The table lists the distance to the site's neighbours, maximum gap near the Fermi level and change in volume per atom of 7 point defects in crystals that contain zinc, calculated with r2SCAN in the unnamed code.

```json
[
  {"crystal": "Zn5CdTeSe5", "crystal structure": "Cm", "defect": "10% Cu", "mean distance to neighbours (Å)": 2.425, "max. gap near the Fermi level (eV)": 1.4, "change in volume (%)": -1.0},
  {"crystal": "ZnCdTe2", "crystal structure": "Cm", "defect": "Al-doped, cell of 32 atoms", "mean distance to neighbours (Å)": 2.674, "max. gap near the Fermi level (eV)": 1.3, "change in volume (%)": 1.3},
  {"crystal": "Zn2CdSe3", "crystal structure": "P6_3mc", "defect": "Mg-doped, cell of 36 atoms", "mean distance to neighbours (Å)": 2.575, "max. gap near the Fermi level (eV)": 1.4, "change in volume (%)": 0.8},
  {"crystal": "Zn3Ga2Se6", "crystal structure": "R3", "defect": "B-doped, cell of 33 atoms", "mean distance to neighbours (Å)": 2.128, "max. gap near the Fermi level (eV)": 1.5, "change in volume (%)": -2.2},
  {"crystal": "Mg5ZnSe6", "crystal structure": "P4/mmm", "defect": "Ga-doped, cell of 48 atoms", "mean distance to neighbours (Å)": 2.748, "max. gap near the Fermi level (eV)": 0.3, "change in volume (%)": 0.4},
  {"crystal": "Zn2SeS", "crystal structure": "P3m1", "defect": "Al-doped, cell of 32 atoms", "mean distance to neighbours (Å)": 2.349, "max. gap near the Fermi level (eV)": 1.9, "change in volume (%)": 1.1},
  {"crystal": "TiZnO3", "crystal structure": "R-3", "defect": "25% Cd", "mean distance to neighbours (Å)": 2.280, "max. gap near the Fermi level (eV)": 3.5, "change in volume (%)": 3.6}
]
```

In most cases, the maximum gap near the Fermi level is smaller where the distance to the site's neighbours is larger. One case against the trend: for Al-doped Zn2SeS the distance to the site's neighbours is 2.349 Å and the maximum gap near the Fermi level is 1.9 eV, for B-doped Zn3Ga2Se6 the distance to the site's neighbours is 2.128 Å and the maximum gap near the Fermi level is 1.5 eV. The larger distance to the site's neighbours here comes with the larger maximum gap near the Fermi level. For TiZnO3 with 25% Cd the maximum gap near the Fermi level is 3.5 eV, the largest maximum gap near the Fermi level listed. For Ga-doped Mg5ZnSe6 it is 0.3 eV, the smallest maximum gap near the Fermi level listed.